For 13 crystals that contain tungsten I computed minimum direct gaps at the HSE06 level in VASP. The table gives the values. The crystal structures were relaxed beforehand with PBE+D3(BJ). The mean atomic mass is given by the formula and was not part of the calculations.

| crystal | mean atomic mass (u) | minimum direct gap (eV) |
|---|---|---|
| WSeS (R3m) | 98 | 2.30 |
| W2SeS3 (Pmm2) | 90 | 1.77 |
| W2SeS3 (P2_1/m) | 90 | 1.88 |
| WMoS4 (P-3m1) | 68 | 2.06 |
| W2TeSe3 (P3m1) | 122 | 1.61 |
| W2TeSe3 (P2_1/m) | 122 | 1.43 |
| WMoSe4 (Pmma) | 99 | 1.61 |
| WMoS4 (Cm) | 68 | 2.19 |
| Cu2WS4 (P-42m) | 63 | 2.58 |
| WMoTe2S2 (P-6m2) | 100 | 0.60 |
| W2SeS3 (Pmn2_1) | 90 | 1.88 |
| WS3 (P-42_1m) | 70 | 1.86 |
| W3MoSe8 (Pmm2) | 107 | 1.56 |

On the whole, a higher mean atomic mass goes with a smaller minimum direct gap in this table. WSeS and WS3 are an exception. WSeS has the higher mean atomic mass (98 u against 70 u). Yet its minimum direct gap is larger, at 2.30 eV against 1.86 eV.

Among the entries, 3 crystals contain tellurium. Their mean minimum direct gap comes to 1.21 eV, while the remaining crystals give 1.97 eV. The mean atomic mass hardly separates WMoSe4 from WMoTe2S2 (99 u against 100 u). The minimum direct gap, however, does: 1.61 eV for WMoSe4, 0.60 eV for WMoTe2S2. The largest value of minimum direct gap in this set, 2.58 eV, is that of Cu2WS4. The smallest, 0.60 eV, is that of WMoTe2S2.